# Computed mean nearest-neighbour distance and density of states near the Fermi level for crystals of space group P4/mmm

Below are 10 crystals of space group P4/mmm with their mean nearest-neighbour distance and density of states near the Fermi level, each calculated with PBEsol using VASP.

```
crystal    mean nearest-neighbour distance (Å)  DOS within 0.2 eV of the Fermi level (states/eV per atom)
AgRu                                      2.62                                                       1.35
Sr2CoAg                                   3.16                                                       1.18
Co5NiCu2                                  2.44                                                       1.12
Ni2SeO                                    2.27                                                       0.90
HfTi2MoN4                                 2.11                                                       0.49
AuBi3                                     2.86                                                       0.47
TiVC2                                     2.10                                                       0.41
Al4Ni3Pd                                  2.50                                                       0.39
MgHgTe2                                   2.98                                                       0.35
HgPt                                      2.87                                                       0.27
```

AgRu shows the highest density of states near the Fermi level in the table, at 1.35 states/eV per atom, while HgPt shows the lowest density of states near the Fermi level, at 0.27 states/eV per atom. No clear pattern connects the mean nearest-neighbour distances in this table with the densities of states near the Fermi level.